Band gap, formation energy, effective hole mass and volume per atom across a set of crystals of four elements

Here are the band gap, formation energy, effective hole mass and volume per atom I got for 19 crystals of four elements. All values were calculated in SIESTA with PBE.

| crystal | band gap (eV) | formation energy (eV/atom) | hole mass (mₑ) | volume per atom (Å³) |
|---|---|---|---|---|
| SiGeSn2S8 (C2) | 1.41 | -0.38 | 0.888 | 26.744 |
| Mg5TeSeS3 (R3m) | 1.24 | -1.26 | 0.471 | 26.448 |
| ZnCd4SeS4 (Cm) | 1.01 | -0.68 | 0.326 | 25.706 |
| LiScAg2Cl6 (Fm-3m) | 1.77 | -1.33 | 1.443 | 23.731 |
| TiCdSb2S6 (R3) | 0.82 | -0.70 | 0.625 | 23.391 |
| ZnAg2GeS4 (I-42m) | 0.46 | -0.34 | 0.266 | 22.605 |
| MgZn3SeS3 (Pm) | 2.03 | -0.93 | 0.425 | 22.198 |
| Mg2GaCuS4 (I-42m) | 1.58 | -1.01 | 0.899 | 21.491 |
| LaTaPb2O6 (Amm2) | 2.47 | -2.36 | 1.003 | 18.451 |
| Cu4SiCS6 (C2) | 0.78 | -0.14 | 0.677 | 18.351 |
| Li2ScAsS4 (C2/m) | 1.66 | -1.26 | 0.761 | 18.289 |
| NaLaZr2O6 (I-42m) | 3.54 | -3.23 | 1.270 | 13.865 |
| MgZn2GeO4 (P-42m) | 1.18 | -1.52 | 1.859 | 13.492 |
| YSc2InN4 (Cccm) | 0.74 | -1.48 | 0.319 | 12.825 |
| Y2Sc3Ga2N7 (Imm2) | 0.76 | -1.44 | 0.419 | 12.126 |
| Mg2SiGeN4 (Pc) | 3.11 | -0.96 | 1.562 | 11.631 |
| Zr2SiGeO8 (Cmmm) | 1.03 | -2.61 | 1.763 | 11.097 |
| Mg2SiGeO6 (Cm) | 3.04 | -2.50 | 3.024 | 10.929 |
| Al2Ga2SiO8 (C2/m) | 3.06 | -2.43 | 3.158 | 10.272 |

Of all the crystals in the table, Al2Ga2SiO8 came out with the largest effective hole mass, 3.158 mₑ, while ZnAg2GeS4 came out with the smallest effective hole mass, 0.266 mₑ. Crystals with a larger band gap mostly had a larger effective hole mass as well. MgZn3SeS3 and Zr2SiGeO8 did not fit this. The band gap of MgZn3SeS3 was larger (2.03 eV against 1.03 eV), but its effective hole mass was smaller, 0.425 mₑ against 1.763 mₑ. Mg2SiGeN4 and Al2Ga2SiO8 had nearly the same band gap (3.11 eV and 3.06 eV) but clearly different effective hole mass: 1.562 mₑ against 3.158 mₑ.